**Phosphorus-doped crystals: change in volume per atom, distance to the site's neighbours and substitution energy**

Below are 9 phosphorus-doped crystals. The change in volume per atom, distance to the site's neighbours and substitution energy shown for them are PBE+D3(BJ) results from the unnamed code.

| crystal | crystal structure | defect | change in volume (%) | mean distance to neighbours (Å) | substitution energy (eV) |
|---|---|---|---|---|---|
| PtS2 | CdI2 type | P-doped, −0.8% biaxial strain in the (0001) plane, cell of 27 atoms | -3.41 | 2.391 | 0.3 |
| NbWTe2Se2 | P-6m2 | P-doped, cell of 24 atoms | -1.53 | 2.443 | 0.9 |
| Bi2Sb4Te9 | Cm | P-doped, cell of 30 atoms | -2.53 | 2.932 | 1.0 |
| TaSeS | P3m1 | P-doped, cell of 36 atoms | -1.75 | 2.468 | 1.4 |
| SiSe2 | Ibam | P-doped, cell of 36 atoms | -0.86 | 2.237 | 1.6 |
| HfSn2SeS5 | P3m1 | P-doped, cell of 36 atoms | -0.53 | 2.619 | 1.7 |
| NbWSeS3 | P3m1 | P-doped, cell of 24 atoms | -0.29 | 2.413 | 1.8 |
| TiS3 | P2_1/m | P-doped, cell of 32 atoms | -0.41 | 2.566 | 2.1 |
| ZrMoS4 | P-6m2 | P-doped, −1.6% biaxial strain in the (0001) plane, cell of 24 atoms | -0.15 | 2.593 | 2.5 |

P-doped ZrMoS4 has the highest substitution energy here, 2.5 eV. P-doped PtS2 has the lowest, 0.3 eV. Put the substitution energy next to the change in volume per atom. Where the substitution energy is higher, the change in volume per atom is mostly larger as well. Not every pair follows this. For P-doped Bi2Sb4Te9, the substitution energy is 1.0 eV, above the 0.9 eV of P-doped NbWTe2Se2. But the change in volume per atom of P-doped Bi2Sb4Te9 is -2.53 %, which is smaller than the -1.53 % of P-doped NbWTe2Se2.